Computed lattice parameter c, mean nearest-neighbour distance and formation energy for crystals of space group P2/c

The lattice parameter c, mean nearest-neighbour distance and formation energy of 9 crystals of space group P2/c are listed in the table below. All values were calculated with SevenNet-l3i5+D3(BJ) in SevenNet 0.13.0.

```json
[
  {"crystal": "ScTaO4", "c (Å)": 5.13, "mean nearest-neighbour distance (Å)": 1.96, "formation energy (eV/atom)": -3.2361},
  {"crystal": "NbInO4", "c (Å)": 5.19, "mean nearest-neighbour distance (Å)": 1.98, "formation energy (eV/atom)": -2.2076},
  {"crystal": "YTaO4", "c (Å)": 5.33, "mean nearest-neighbour distance (Å)": 1.99, "formation energy (eV/atom)": -3.3088},
  {"crystal": "HfGeO4", "c (Å)": 5.65, "mean nearest-neighbour distance (Å)": 1.91, "formation energy (eV/atom)": -2.5569},
  {"crystal": "HfTiO4", "c (Å)": 5.74, "mean nearest-neighbour distance (Å)": 1.96, "formation energy (eV/atom)": -3.3055},
  {"crystal": "HfCl4", "c (Å)": 6.19, "mean nearest-neighbour distance (Å)": 2.38, "formation energy (eV/atom)": -1.9639},
  {"crystal": "SnCl4", "c (Å)": 6.21, "mean nearest-neighbour distance (Å)": 2.42, "formation energy (eV/atom)": -1.0546},
  {"crystal": "ZrCl4", "c (Å)": 6.22, "mean nearest-neighbour distance (Å)": 2.41, "formation energy (eV/atom)": -1.8965},
  {"crystal": "ZrBr4", "c (Å)": 6.55, "mean nearest-neighbour distance (Å)": 2.57, "formation energy (eV/atom)": -1.6052}
]
```

A broad positive relation between lattice parameter c and mean nearest-neighbour distance is seen: the crystals with a larger lattice parameter c mostly show a larger mean nearest-neighbour distance. The tendency does not hold for HfGeO4 and NbInO4. With a lattice parameter c of 5.65 Å, HfGeO4 exceeds NbInO4 (5.19 Å), but its mean nearest-neighbour distance, 1.91 Å, is smaller than that of NbInO4, 1.98 Å. The 5 crystals that contain oxygen have a mean lattice parameter c of 5.41 Å, compared with 6.29 Å for the remaining crystals. The largest lattice parameter c in the table is found for ZrBr4 (6.55 Å), and the smallest lattice parameter c for ScTaO4 (5.13 Å).